On the transverse speed of sound, longitudinal speed of sound and heat capacity at 300 K of crystals of two elements

The table lists transverse speed of sound, longitudinal speed of sound and heat capacity at 300 K for 14 crystals of two elements, calculated with LDA in Quantum ESPRESSO.

| crystal | structure | transverse speed of sound (km/s) | longitudinal speed of sound (km/s) | isobaric heat capacity at 300 K (J/(K·mol of atoms)) |
|---|---|---|---|---|
| PbSe | rock salt | 1.91 | 3.4 | 25.33 |
| CdF2 | fluorite | 2.32 | 5.1 | 22.77 |
| Na2Se | antifluorite | 2.43 | 4.3 | 24.54 |
| CdO | rock salt | 2.46 | 5.2 | 22.67 |
| YSe | rock salt | 2.51 | 4.8 | 24.60 |
| LaP | rock salt | 2.98 | 5.2 | 23.83 |
| LiCl | rock salt | 3.46 | 5.8 | 24.02 |
| CaF2 | fluorite | 3.72 | 6.9 | 22.05 |
| Al2Ru | Fddd | 4.23 | 7.3 | 21.59 |
| ZrN | rock salt | 4.74 | 8.2 | 19.83 |
| RuP2 | Pnnm | 4.88 | 8.1 | 20.61 |
| GeC | zinc blende | 5.12 | 8.2 | 16.30 |
| Li2O | antifluorite | 6.04 | 9.6 | 17.20 |
| MgO | rock salt | 6.07 | 9.8 | 18.53 |

Where the longitudinal speed of sound is higher, the heat capacity at 300 K is usually lower. An exception: LiCl has the higher longitudinal speed of sound (5.8 km/s against 5.1 km/s for CdF2) but a higher heat capacity at 300 K (24.02 J/(K·mol of atoms) against 22.77 J/(K·mol of atoms)). MgO is another exception: its longitudinal speed of sound is higher than that of GeC (9.8 km/s against 8.2 km/s), yet its heat capacity at 300 K is higher (18.53 J/(K·mol of atoms) against 16.30 J/(K·mol of atoms)). The 3 crystals that contain selenium have a mean heat capacity at 300 K of 24.82 J/(K·mol of atoms), the others one of 20.85 J/(K·mol of atoms). With almost equal longitudinal speeds of sound of 8.1 km/s and 8.2 km/s, RuP2 and GeC still differ clearly in heat capacity at 300 K: 20.61 J/(K·mol of atoms) against 16.30 J/(K·mol of atoms).